The following table gathers 7 crystals that contain potassium. For each of them, the mean nearest-neighbour distance, density, maximum atomic spin moment and band gap were obtained by calculation with PBEsol+U in SIESTA.

| crystal | mean nearest-neighbour distance (Å) | density (g/cm³) | max. spin moment of an atom (μB) | band gap (eV) |
|---|---|---|---|---|
| Cs2KCrF6 (Fm-3m) | 2.2378 | 4.4 | 2.83 | 3.6 |
| KNiF3 (cubic perovskite) | 2.1675 | 4.0 | 1.80 | 3.3 |
| RbKMnF4 (I4mm) | 2.2664 | 3.6 | 4.65 | 2.7 |
| CsRbKCrF6 (F-43m) | 2.2281 | 4.0 | 2.82 | 3.7 |
| KNaMnF4 (I4mm) | 2.1636 | 3.0 | 4.63 | 2.2 |
| CsKMnF4 (I4mm) | 2.3090 | 4.0 | 4.66 | 3.0 |
| KMnTlF4 (I4mm) | 2.2505 | 5.3 | 4.65 | 2.2 |

On the whole, the maximum atomic spin moment is larger where the mean nearest-neighbour distance is larger. This is a tendency, not a strict law. One departure from the rule is found in CsRbKCrF6, whose mean nearest-neighbour distance of 2.2281 Å is larger than the 2.1636 Å of KNaMnF4, while its maximum atomic spin moment of 2.82 μB is smaller than the 4.63 μB of KNaMnF4. The mean nearest-neighbour distance spans a range from 2.1636 Å for KNaMnF4 up to 2.3090 Å for CsKMnF4. For KNiF3 the mean nearest-neighbour distance is 2.1675 Å, for KNaMnF4 it is 2.1636 Å, hardly different. The maximum atomic spin moment of the two, 1.80 μB and 4.63 μB, differs clearly.